## Table of elastic constant C33, elastic constant C44, elastic constant C13 and mean nearest-neighbour distance for crystals that contain titanium

Listed are 8 crystals that contain titanium with their elastic constant C33, elastic constant C44, elastic constant C13 and mean nearest-neighbour distance, as calculated by PET-MAD-S 1.6 in UPET 0.3.1.

```
crystal,structure,C33 (GPa),C44 (GPa),C13 (GPa),mean nearest-neighbour distance (Å)
Cs2TiWI6,P-3m1,59,14,13,3.04
TiNbRu2,P4/mmm,297,73,104,2.71
TiZnCu2S4,I-42m,98,28,72,2.30
HfTiSiN,R3m,332,94,114,2.29
Hf4TiN5,I4/mmm,469,94,97,2.21
Zr2HfTi2N5,I4/mmm,460,104,92,2.19
Ti3V3Al2C4,P-3m1,314,145,86,2.17
Ti4NbN5,R-3m,395,186,195,2.12
```

Values of the mean nearest-neighbour distance range from 2.12 Å for Ti4NbN5 to 3.04 Å for Cs2TiWI6. The elastic constant C44 and the mean nearest-neighbour distance tend to move in opposite directions, a higher elastic constant C44 usually being accompanied by a smaller mean nearest-neighbour distance. One departure from this is found for TiNbRu2 compared with TiZnCu2S4. The elastic constant C44 is higher for TiNbRu2 (73 GPa against 28 GPa), but the mean nearest-neighbour distance is larger (2.71 Å against 2.30 Å).